**Calculated bulk modulus, elastic constant C44 and net spin moment per atom of crystals that contain manganese**

The table below lists the bulk modulus, elastic constant C44 and net spin moment per atom of 8 crystals that contain manganese. All values were calculated with r2SCAN in VASP.

```
crystal     structure  bulk modulus (GPa)  C44 (GPa)  net moment per atom (μB)
MnO2            Fd-3m                 116       95.2                     1.000
MnCu3      Cu3Au type                 131       79.7                     1.056
Ba2MnMoO6       Fm-3m                 136       79.3                     0.500
Mn3Sn      Cu3Au type                  60       58.5                     2.819
MnCoRhGe        F-43m                 196      106.5                     1.264
MnCo        CsCl type                 202      136.2                     2.031
MnCo2Ge       Heusler                 212      140.1                     1.256
MnIn2          P4/mmm                  49       35.3                     1.131
```

Crystals with a higher elastic constant C44 generally also had a higher bulk modulus. An exception to this tendency was MnO2: its elastic constant C44 was higher than that of Ba2MnMoO6 (95.2 GPa against 79.3 GPa), yet its bulk modulus was lower (116 GPa against 136 GPa). For the rest of the table the mean bulk modulus was 98 GPa, whereas for the 3 crystals that contain cobalt it was 203 GPa. The bulk modulus ranged from 49 GPa for MnIn2 to 212 GPa for MnCo2Ge.